# Density, volume per atom and effective electron mass of crystals that contain oxygen

The table holds 8 crystals that contain oxygen. It lists their density, volume per atom and effective electron mass. SIESTA was used to compute these with LDA. The mean atomic mass is not a calculated result. It follows from the formula.

| crystal | mean atomic mass (u) | density (g/cm³) | volume per atom (Å³) | electron mass (mₑ) |
|---|---|---|---|---|
| NaMgBO3 (C2/c) | 17.68 | 3.1 | 9.6 | 0.462 |
| Al3InCd2O8 (R-3m) | 39.18 | 5.9 | 11.0 | 0.267 |
| ScAlIn2O6 (R3) | 39.76 | 6.0 | 11.1 | 0.344 |
| CaSb2O6 (P-31m) | 42.18 | 5.3 | 13.2 | 0.374 |
| Sr2ZrSnO6 (C2/m) | 48.12 | 6.0 | 13.3 | 0.486 |
| InCuO2 (R-3m) | 52.59 | 6.6 | 13.3 | 0.474 |
| MgSnO3 (P4mm) | 38.20 | 4.7 | 13.4 | 0.204 |
| Ba3Ta2PbO9 (P-3m1) | 75.01 | 8.2 | 15.3 | 1.262 |

The effective electron mass mostly grows with the mean atomic mass. A few crystals may break this pattern. An exception: Al3InCd2O8 has a mean atomic mass of 39.18 u, above the 17.68 u of NaMgBO3. Its effective electron mass, 0.267 mₑ, is smaller than the 0.462 mₑ of NaMgBO3.